Calculated band gap, electron affinity and ionisation energy for films with (10-10) faces

For 10 films with (10-10) faces I calculated the band gap, electron affinity and ionisation energy with PBE0@PBE, using GPAW 26.7.0. The results are in the table. Before these calculations I had relaxed all crystal structures with PBE.

| crystal | crystal structure | film | band gap (eV) | electron affinity (eV) | ionisation energy (eV) |
|---|---|---|---|---|---|
| CdTe(10-10) | wurtzite | 16.1 Å | 2.38 | 3.74 | 6.120 |
| GaN(10-10) | wurtzite | 5.6 Å | 3.62 | 3.33 | 6.948 |
| GaAs(10-10) | wurtzite | 7.0 Å | 2.43 | 3.29 | 5.716 |
| GaP(10-10) | wurtzite | 16.8 Å | 2.79 | 3.21 | 5.998 |
| SiGe(10-10) | wurtzite | 10.3 Å, H-capped | 2.07 | 3.03 | 5.097 |
| Al2GaB3P3N3(10-10) | P31m | 14.3 Å | 2.80 | 2.91 | 5.707 |
| AlN(10-10) | wurtzite | 8.1 Å | 4.46 | 2.46 | 6.922 |
| SiC(10-10) | P6_3mc | 8.0 Å, H-capped | 4.42 | 1.57 | 5.994 |
| BN(10-10) | wurtzite | 6.6 Å | 6.19 | 0.73 | 6.918 |
| C(10-10) | P6_3/mmc | 4.4 Å, H-capped | 4.10 | 0.50 | 4.604 |

I get the largest band gap for BN(10-10), at 6.19 eV, and the smallest band gap for SiGe(10-10), at 2.07 eV. As a rule in this table, a larger electron affinity goes together with a smaller band gap. I note GaN(10-10) against SiGe(10-10) as an exception: the electron affinity is 3.33 eV vs. 3.03 eV, so the electron affinity of GaN(10-10) is larger, while its band gap, 3.62 eV, is larger than the 2.07 eV I get for SiGe(10-10). Averaged over the 4 crystals that contain nitrogen, the band gap is 4.27 eV. For the rest it is 3.03 eV.